## Table of mean nearest-neighbour distance and density for crystals of space group P3m1 that contain nitrogen

The mean nearest-neighbour distance and density in this table rest on calculations with r2SCAN in GPAW and cover 9 crystals of space group P3m1 that contain nitrogen. The mean atomic mass listed here derives from the formula and needs no calculation.

```
crystal      mean atomic mass (u)  mean nearest-neighbour distance (Å)  density (g/cm³)
In2SbN                         91                                 2.32            6.346
TaNbCN                         75                                 2.24           11.188
ZrHfN2                         74                                 2.27           10.450
Al3In3Sb2N4                    60                                 2.23            5.521
TaMo7N8                        60                                 2.15            9.876
Al3In3As2N4                    53                                 2.11            5.207
Al3In3P2N4                     45                                 2.09            4.664
Al2AsN                         36                                 2.05            3.708
ScBN2                          21                                 1.69            3.417
```

In2SbN shows the largest mean nearest-neighbour distance in the table, at 2.32 Å, while ScBN2 shows the smallest mean nearest-neighbour distance, at 1.69 Å. The table shows a tendency for the mean nearest-neighbour distance to be larger when the mean atomic mass is higher. One exception involves TaNbCN and ZrHfN2. The mean atomic mass of TaNbCN (75 u) exceeds that of ZrHfN2 (74 u), while its mean nearest-neighbour distance (2.24 Å) is smaller than that of ZrHfN2 (2.27 Å). The mean nearest-neighbour distance climbs steadily along Al3In3P2N4 2.09 Å, Al3In3As2N4 2.11 Å, Al3In3Sb2N4 2.23 Å, where a single element descends its group.